**Table of minimum direct gaps for crystals of space group I4/mcm that contain oxygen**

I used VASP with r2SCAN to calculate the minimum direct gaps of 10 crystals of space group I4/mcm that contain oxygen, and the table lists the results. All structures had first been relaxed using PBEsol. I obtained the mean atomic mass from the formula, not from the calculations.

| crystal | mean atomic mass (u) | minimum direct gap (eV) |
|---|---|---|
| ScAlO3 | 24 | 3.19 |
| YAlO3 | 33 | 4.26 |
| SrTiO3 | 37 | 2.35 |
| ScInO3 | 42 | 1.70 |
| LaAlO3 | 43 | 4.18 |
| SrZrO3 | 45 | 4.34 |
| LuAlO3 | 50 | 4.57 |
| AlBiO3 | 57 | 2.17 |
| SrHfO3 | 63 | 4.77 |
| SrTaNO2 | 63 | 1.27 |

At 4.77 eV, the minimum direct gap of SrHfO3 is the largest in the set. The smallest minimum direct gap belongs to SrTaNO2, with 1.27 eV. In this table, the mean atomic mass and the minimum direct gap show no clear relation to each other. For ScAlO3 3.19 eV, YAlO3 4.26 eV, LaAlO3 4.18 eV, which varies only one element down a group of the periodic table, the minimum direct gap changes direction along the way.